The table below gives the maximum zone-centre phonon frequency without LO shift, band gap and minimum optical phonon frequency of 16 crystals that contain gallium. All values were obtained from PBEsol calculations carried out in Quantum ESPRESSO.

| crystal | structure | max. phonon at Γ, no LO shift (cm⁻¹) | band gap (eV) | min. optical phonon at Γ (cm⁻¹) |
|---|---|---|---|---|
| BaTiGaIr | F-43m | 177.7 | 0.00 | 89 |
| YGa | Cmcm | 205.1 | 0.00 | 98 |
| K2NaGaAs2 | Ibam | 223.5 | 0.90 | 72 |
| Ga2Te5 | I4/m | 226.5 | 0.71 | 59 |
| GaRh | P2_13 | 262.3 | 0.00 | 112 |
| GaNi3 | Cu3Au type | 288.3 | 0.00 | 182 |
| GaCl3 | R-3c | 309.7 | 1.79 | 70 |
| LiGa2Pd | Heusler | 359.6 | 0.00 | 149 |
| GaCd3N | Pm-3m | 369.8 | 0.00 | -35 |
| Ga4AsP3 | P-4m2 | 373.5 | 1.29 | 74 |
| Ga2CdS4 | spinel | 392.4 | 1.41 | 72 |
| Y2GaInN4 | P2/m | 600.0 | 1.62 | -47 |
| Sc2GaInN4 | Pmm2 | 623.0 | 1.57 | -28 |
| Ga2InN3 | I4/mmm | 634.4 | 0.23 | -119 |
| LaGaO3 | cubic perovskite | 658.2 | 3.33 | 67 |
| GaSiO3 | P-31m | 798.7 | 3.76 | 183 |

Values of the maximum zone-centre phonon frequency without LO shift range from 177.7 cm⁻¹ for BaTiGaIr to 798.7 cm⁻¹ for GaSiO3. Crystals with a larger band gap generally have a higher maximum zone-centre phonon frequency without LO shift as well. The comparison of GaCl3 with Ga2InN3 runs counter to this trend. Although GaCl3 has the larger band gap of the two (1.79 eV against 0.23 eV), its maximum zone-centre phonon frequency without LO shift is lower (309.7 cm⁻¹ against 634.4 cm⁻¹). The mean maximum zone-centre phonon frequency without LO shift is 619.1 cm⁻¹ for the 3 crystals that contain indium and 357.3 cm⁻¹ for those that do not. A negative frequency in this table should be read as an imaginary one, and any such mode indicates that the structure is unstable in the form considered.